Volume per atom and Young's modulus of crystals of space group P-3m1

The table below lists the volume per atom and Young's modulus of 12 crystals of space group P-3m1, all calculated with rVV10 in the unnamed code.

<table>
<tr><th>crystal</th><th>volume per atom (Å³)</th><th>Young's modulus (GPa)</th></tr>
<tr><td>VCrTe4</td><td>26.6</td><td>42</td></tr>
<tr><td>Zn2Al2Se5</td><td>23.3</td><td>52</td></tr>
<tr><td>NiPtO4</td><td>11.1</td><td>112</td></tr>
<tr><td>WTeSe</td><td>23.9</td><td>75</td></tr>
<tr><td>W2Te3Se</td><td>25.2</td><td>73</td></tr>
<tr><td>Sc2Ge2Te5</td><td>29.8</td><td>52</td></tr>
<tr><td>PtSnS4</td><td>21.3</td><td>65</td></tr>
<tr><td>ZrSn3Se8</td><td>26.8</td><td>46</td></tr>
<tr><td>YI</td><td>35.6</td><td>28</td></tr>
<tr><td>PtTeSe</td><td>24.1</td><td>72</td></tr>
<tr><td>Sc2Ge2S5</td><td>21.4</td><td>62</td></tr>
<tr><td>PtSn3Se8</td><td>25.5</td><td>47</td></tr>
</table>

Of all the crystals here, YI has the lowest Young's modulus, 28 GPa, and NiPtO4 the highest, 112 GPa. Crystals with a higher Young's modulus mostly have a smaller volume per atom, though not in every case. Compare WTeSe and PtSnS4: WTeSe has a Young's modulus of 75 GPa and PtSnS4 one of 65 GPa, so WTeSe has the higher Young's modulus. Its volume per atom is larger, though: 23.9 Å³ for WTeSe, 21.3 Å³ for PtSnS4. Mean Young's modulus: 74 GPa for the 4 crystals that contain platinum, 54 GPa for all others.